## Point defects in crystals that contain fluorine: maximum atomic spin moment and gap between filled and empty levels

For 10 point defects in crystals that contain fluorine I ran PBEsol calculations in SIESTA. The table shows the resulting maximum atomic spin moment and gap between filled and empty levels. The crystal structures come from a prior PBE relaxation.

<table>
<tr><th>crystal</th><th>crystal structure</th><th>defect</th><th>max. spin moment of an atom (μB)</th><th>gap between filled and empty levels (eV)</th></tr>
<tr><td>KNiF3</td><td>cubic perovskite</td><td>Au-doped, cell of 30 atoms</td><td>1.520</td><td>0.042</td></tr>
<tr><td>CdPtF6</td><td>R-3</td><td>Ga-doped, cell of 32 atoms</td><td>0.685</td><td>0.528</td></tr>
<tr><td>CsLaNF</td><td>R3m</td><td>C-doped, cell of 28 atoms</td><td>0.580</td><td>0.000</td></tr>
<tr><td>SnF2</td><td>P4_12_12</td><td>Ga-doped, cell of 24 atoms</td><td>0.559</td><td>0.678</td></tr>
<tr><td>Y2P3H6F3</td><td>P321</td><td>P interstitial, cell of 43 atoms</td><td>0.416</td><td>0.418</td></tr>
<tr><td>KBe2BO3F2</td><td>R32</td><td>Be vacancy, cell of 35 atoms</td><td>0.371</td><td>0.024</td></tr>
<tr><td>AgHF2</td><td>R-3m</td><td>F vacancy, cell of 51 atoms</td><td>0.207</td><td>0.109</td></tr>
<tr><td>LiBiF6</td><td>R-3</td><td>Sn-doped, cell of 32 atoms</td><td>0.148</td><td>0.000</td></tr>
<tr><td>LiF</td><td>rock salt</td><td>F vacancy, cell of 53 atoms</td><td>0.135</td><td>1.437</td></tr>
<tr><td>CsRbGeF6</td><td>F-43m</td><td>Cs vacancy, cell of 35 atoms</td><td>0.048</td><td>0.000</td></tr>
</table>

The gap between filled and empty levels tells you little about the maximum atomic spin moment in this table. I don't see a consistent pattern.